## Crystals that contain oxygen, band gap, mean nearest-neighbour distance and density

Listed below are the band gap, mean nearest-neighbour distance and density of 17 crystals that contain oxygen, as calculated with r2SCAN+rVV10 in the unnamed code. Unlike the other columns, the mean atomic mass is simply worked out from the formula.

```
crystal	band gap (eV)	mean nearest-neighbour distance (Å)	density (g/cm³)	mean atomic mass (u)
Y2Si2O7 (P2_1/m)	5.9	1.7234	4.1	31.5
TiGeO4 (F-43m)	4.9	1.7410	2.3	30.7
Si3GeO8 (Cmmm)	5.0	1.7745	4.9	23.7
BaMoO4 (I4_1/a)	4.5	1.9307	5.0	49.5
Li2WGeO6 (P4/m)	2.3	1.9689	6.1	36.6
Li2TaNbO6 (R-3)	3.3	1.9710	6.1	38.4
Li2TaNbO6 (C2/m)	4.1	1.9779	5.4	38.4
ZrHfTi2O8 (Pmmm)	2.3	1.9983	5.9	41.1
ZnCdO2 (R3m)	0.2	2.0297	6.3	52.4
ScTaPb2O6 (Amm2)	3.3	2.0386	9.0	73.6
CrAlCl2O2 (Pmm2)	2.0	2.0541	3.3	30.3
Sr2ZrTiO6 (Amm2)	3.2	2.0713	5.2	41.0
ZnSn3O4 (I4mm)	1.5	2.0749	6.1	60.7
TiGeO3 (cubic perovskite)	2.4	2.0819	4.9	33.7
CdPbO2 (P4mm)	0.5	2.2687	8.3	87.9
Sc3CuO (Pm-3m)	0.0	2.3333	4.4	42.9
Bi4TeSO4 (Cmmm)	0.6	2.5164	9.3	106.0
```

Of all crystals here, Sc3CuO comes out with the smallest band gap, 0.0 eV. At the other end is Y2Si2O7, with 5.9 eV. The band gap and the mean nearest-neighbour distance tend to move in opposite directions: where the band gap is larger, the mean nearest-neighbour distance is usually smaller. TiGeO3 and ZnCdO2 go against this tendency. With a band gap of 2.4 eV, TiGeO3 is above ZnCdO2 (0.2 eV), while the mean nearest-neighbour distance of TiGeO3, 2.0819 Å, is larger than that of ZnCdO2, 2.0297 Å.